Table of distance to the site's neighbours and change in volume per atom for point defects in crystals that contain tin

We calculate the distance to the site's neighbours and change in volume per atom of 14 point defects in crystals that contain tin with PBE, using CP2K 2026.2, and collect the results in the table below.

```
crystal      crystal structure                                               defect  mean distance to neighbours (Å)  change in volume (%)
ZnAl4SnO8                 C2/m                                              12.5% N                             1.93                  −2.3
HfSn3O8                   C2/m                                              12.5% N                             2.14                   1.8
SiGe2Sn                   P3m1                            B-doped, cell of 36 atoms                             2.23                  −2.5
SnPb2O4               P4_2/mbc                           Bi-doped, cell of 28 atoms                             2.29                   3.0
Si3Ge4Sn                  Pmm2                                             12.5% As                             2.59                   0.8
Si3Ge2Sn2C3                R3m                                               25% In                             2.59                   1.9
Si5Ge3Sn2                  R3m                                             16.7% As                             2.63                   0.6
Ge2SnTe2Se                P3m1                           Cl-doped, cell of 24 atoms                             2.86                  −0.8
PtSn                 NiAs type                                               25% Ag                             2.90                   3.5
GeSn3Te4                    Cm  6.25% As, +1.2% biaxial strain in the (10-10) plane                             2.99                  −1.1
SnPbTeS                    R3m                           In-doped, cell of 28 atoms                             3.00                  −2.6
SnPb3S4                 P4/mmm                                             12.5% Bi                             3.09                   3.8
Zr2SnC                P6_3/mmc                                             12.5% Ge                             3.23                  −1.0
RbSn2AsBr2               P-6m2                            S-doped, cell of 24 atoms                             3.25                  −1.0
```

Sorting by distance to the site's neighbours does not bring the change in volume per atom values into any clear order.